The table below covers 11 crystals of three elements. For each one it gives the mean nearest-neighbour distance, effective hole mass and effective electron mass as I computed them with PBE+U in VASP.

| crystal | structure | mean nearest-neighbour distance (Å) | hole mass (mₑ) | electron mass (mₑ) |
|---|---|---|---|---|
| HgPbS2 | P3m1 | 2.66 | 0.719 | 0.180 |
| MnCdSe2 | Cm | 2.62 | 0.327 | 0.127 |
| Zn2TeSe | P3m1 | 2.52 | 0.243 | 0.104 |
| Zn2TeS | R3m | 2.43 | 0.236 | 0.134 |
| Zn2SeS | P3m1 | 2.38 | 0.361 | 0.155 |
| Li6ZnS4 | P6_3mc | 2.37 | 0.728 | 0.375 |
| Hf3SnO8 | Pm-3m | 2.20 | 0.936 | 0.277 |
| ZrHf3O8 | Pm-3m | 2.20 | 0.719 | 0.893 |
| Ag4SO | P-43m | 2.13 | 0.534 | 0.377 |
| FeSbO3 | R3c | 1.97 | 1.727 | 3.086 |
| BeCdF4 | Cmmm | 1.83 | 1.587 | 0.519 |

As a rough trend, the entries with a larger effective electron mass have a smaller mean nearest-neighbour distance. I'd point to HgPbS2 and Zn2TeSe as one exception. The effective electron mass is 0.180 mₑ for HgPbS2 and 0.104 mₑ for Zn2TeSe, while the mean nearest-neighbour distance is 2.66 Å for HgPbS2 and 2.52 Å for Zn2TeSe, so the mean nearest-neighbour distance of HgPbS2 is larger despite its larger effective electron mass. Taking only the 4 crystals that contain oxygen, the average effective electron mass is 1.158 mₑ. The remaining crystals average 0.228 mₑ. I get the largest effective electron mass for FeSbO3, 3.086 mₑ, and the smallest effective electron mass for Zn2TeSe, 0.104 mₑ.